# Maximum atomic spin moment, mean nearest-neighbour distance and formation energy of crystals of two elements

The table below holds the maximum atomic spin moment, mean nearest-neighbour distance and formation energy for 6 crystals of two elements. All values are computed with r2SCAN in VASP.

```
crystal   structure  max. spin moment of an atom (μB)  mean nearest-neighbour distance (Å)  formation energy (eV/atom)
VCl       rock salt                              3.21                                 2.67                     -0.2587
Co2B           Pnma                              1.40                                 2.06                     -0.1129
CoPd3      P6_3/mmc                              2.30                                 2.68                      0.0156
CoCu4          R-3m                              1.90                                 2.51                      0.0489
NiPd      CsCl type                              0.92                                 2.56                      0.0600
VAg3     Cu3Au type                              2.80                                 2.90                      0.2586
```

The mean nearest-neighbour distance is largest for VAg3, at 2.90 Å, and smallest for Co2B, at 2.06 Å. Crystals with a larger maximum atomic spin moment mostly have a larger mean nearest-neighbour distance as well. VCl has a larger maximum atomic spin moment than CoPd3 (3.21 μB against 2.30 μB), yet its mean nearest-neighbour distance is smaller (2.67 Å against 2.68 Å).